# Worked example: Poisson's ratio, minimum optical phonon frequency and shear modulus for crystals that contain hafnium

The table lists 16 crystals that contain hafnium together with their Poisson's ratio, minimum optical phonon frequency and shear modulus. All values were calculated with LDA in VASP.

| crystal | Poisson's ratio | min. optical phonon at Γ (cm⁻¹) | shear modulus (GPa) |
|---|---|---|---|
| HfTi2CN2 (P-3m1) | 0.22 | 139.58 | 195.7 |
| HfNbN2 (P-6m2) | 0.26 | 148.93 | 187.3 |
| HfSiO4 (Cmmm) | 0.28 | 137.60 | 143.1 |
| BaSrHf2O6 (Fm-3m) | 0.25 | -140.47 | 113.1 |
| SrHf2PbO6 (Fm-3m) | 0.27 | -182.08 | 103.2 |
| BaSrHfTiO6 (Pmm2) | 0.26 | 70.94 | 101.0 |
| BaCaHf2O6 (P4/mmm) | 0.28 | -142.93 | 96.3 |
| Ba2HfPbO6 (P4/mmm) | 0.26 | 77.01 | 91.4 |
| LiHf2BiO6 (Fm-3m) | 0.30 | -301.14 | 86.8 |
| HfPtSi (half-Heusler) | 0.33 | 188.07 | 72.8 |
| CaHfSi2 (Amm2) | 0.23 | 162.67 | 69.8 |
| HfSiC2 (P3m1) | 0.34 | 162.30 | 63.9 |
| Hf2AgIrSn2 (R3m) | 0.31 | 74.91 | 63.2 |
| HfVSi2 (Pmmm) | 0.33 | -72.28 | 59.5 |
| HfTi2Fe (P4/mmm) | 0.33 | 131.34 | 58.6 |
| HfRhBi (half-Heusler) | 0.33 | 140.53 | 58.4 |

The shear modulus ranges from 58.4 GPa for HfRhBi to 195.7 GPa for HfTi2CN2. So HfTi2CN2 has the highest value, and HfRhBi has the lowest. Compare any two crystals in the table. In most cases, the one with the higher Poisson's ratio has the lower shear modulus. An exception to the trend: HfSiO4 has a higher Poisson's ratio than CaHfSi2 (0.28 against 0.23), but a higher shear modulus (143.1 GPa against 69.8 GPa). Look at the signs of the phonon frequencies in the table. A negative value marks an imaginary frequency. Such a frequency tells us that this form of the structure is not stable.